# Table of volume per atom and density for crystals of space group I4/mmm that contain sulfur

Listed below are 12 crystals of space group I4/mmm that contain sulfur with their volume per atom and density, as calculated with LDA in SIESTA. The mean atomic mass came from the formula alone and needed no calculation.

```
crystal   volume per atom (Å³)  density (g/cm³)  mean atomic mass (u)
SnPb2S3                 24.779              7.0                 104.9
Mg3Zn2S5                16.499              3.7                  36.4
TlCu2S2                 17.718              7.4                  79.1
Ge3TeS2                 21.363              5.3                  68.3
TlCo2S2                 16.511              7.8                  77.3
SrCu2S2                 16.744              5.5                  55.8
TlNi2S2                 16.800              7.6                  77.2
Hg3TeS2                 21.646             10.1                 132.2
Zn2Cu3S5                14.392              5.6                  48.2
Pb3TeS2                 27.885              8.1                 135.6
Sn4PbS5                 23.840              5.9                  84.2
Sn3TeS2                 25.959              5.8                  91.3
```

The table showed a tendency for crystals of larger volume per atom to have a higher mean atomic mass. Compared with TlCo2S2, Ge3TeS2 had a larger volume per atom, 21.363 Å³ against 16.511 Å³, but a lower mean atomic mass, 68.3 u against 77.3 u, contrary to the tendency.